Using r2SCAN in GPAW 26.7.0, we calculated the minimum direct gaps of 12 crystals of three elements, and the results are listed below. Before these calculations, the crystal structures were relaxed with PBEsol. Unlike the other columns, the mean atomic mass comes straight from the formula rather than from the calculations.

```
crystal  structure  mean atomic mass (u)  minimum direct gap (eV)
BPO4           I-4                    18                      8.4
GaAlAs2        R3m                    62                      1.3
Cs4HgP2       R-3m                   113                      1.5
Ga4As3P         Pc                    67                      1.3
KFeTe2        C2/c                    88                      0.8
Al5GaN6         Pm                    24                      3.9
LiAgSe        P2_1                    65                      0.3
Ga3As2P       Imm2                    65                      1.5
Cs2HgI4       P2_1                   139                      2.5
RbInS2       I-42d                    66                      2.4
GaInO3         R3m                    47                      1.2
ZnSnN2        R-3m                    53                      1.3
```

In this table, mean atomic mass and minimum direct gap show no clear relation to each other. Of all entries, BPO4 has the largest minimum direct gap at 8.4 eV, and LiAgSe has the smallest minimum direct gap at 0.3 eV.